**Calculated work function, surface energy and density of states near the Fermi level of films with (010) faces**

Here we summarize PBE calculations in GPAW of the work function, surface energy and density of states near the Fermi level for 7 films with (010) faces.

<table>
<tr><th>crystal</th><th>crystal structure</th><th>film</th><th>work function (eV)</th><th>surface energy (J/m²)</th><th>DOS within 0.2 eV of the Fermi level (states/eV per atom)</th></tr>
<tr><td>Nb2WMo(010)</td><td>Cmm2</td><td>9.2 Å</td><td>4.546</td><td>2.587</td><td>0.9</td></tr>
<tr><td>HfTiN(010)</td><td>Cmmm</td><td>15.1 Å</td><td>3.575</td><td>2.576</td><td>0.8</td></tr>
<tr><td>HfTi2(010)</td><td>C2/m</td><td>9.2 Å</td><td>3.263</td><td>1.814</td><td>1.2</td></tr>
<tr><td>LiZrNbCu(010)</td><td>Pmm2</td><td>15.2 Å</td><td>3.909</td><td>1.323</td><td>0.9</td></tr>
<tr><td>CuAuSn2(010)</td><td>Imm2</td><td>10.7 Å</td><td>4.429</td><td>0.900</td><td>0.5</td></tr>
<tr><td>Na2Au2GePb(010)</td><td>Cm</td><td>9.3 Å</td><td>3.677</td><td>0.478</td><td>0.3</td></tr>
<tr><td>CuAgS2(010)</td><td>P2_1/c</td><td>4.8 Å</td><td>5.802</td><td>0.471</td><td>0.7</td></tr>
</table>

The density of states near the Fermi level spans from 0.3 states/eV per atom for Na2Au2GePb(010) to 1.2 states/eV per atom for HfTi2(010). The surface energy and the density of states near the Fermi level tend to move in the same direction here, so crystals with a higher surface energy generally have a higher density of states near the Fermi level. Compare Nb2WMo(010) and HfTi2(010). The surface energy is higher for Nb2WMo(010) (2.587 J/m² against 1.814 J/m²), but the density of states near the Fermi level of Nb2WMo(010) is lower (0.9 states/eV per atom against 1.2 states/eV per atom), contrary to the trend. The crystals Na2Au2GePb(010) and CuAgS2(010) have nearly the same surface energy, 0.478 J/m² and 0.471 J/m², but clearly different values of density of states near the Fermi level, 0.3 states/eV per atom and 0.7 states/eV per atom.